Work function and surface energy of films that contain antimony, calculated values

The table lists 9 films that contain antimony. For each, the work function and surface energy come from PBEsol calculations run in GPAW.

```
crystal          crystal structure   film  work function (eV)  surface energy (J/m²)
InAu2Sb(100)                  Pmmn  6.6 Å                4.61                  0.763
GeSnSb2Te5(010)                 Cm  9.2 Å                4.53                  0.335
MnSb(11-20)              NiAs type  4.0 Å                4.48                  0.931
PdSb(11-20)              NiAs type  6.1 Å                4.63                  0.976
BaMn2Sb2(101)               I4/mmm  4.2 Å                4.06                  0.749
AlInSbN(11-20)                P3m1  5.8 Å                4.77                  0.434
CeCuSb2(100)                P4/nmm  8.7 Å                3.90                  1.053
OsSbSe(001)                 P2_1/c  8.8 Å                4.67                  1.323
LaSb(110)                rock salt  6.8 Å                3.53                  1.092
```

Across these crystals, the work function says little about the surface energy. AlInSbN(11-20) has the largest work function in the table (4.77 eV). The smallest work function belongs to LaSb(110) (3.53 eV).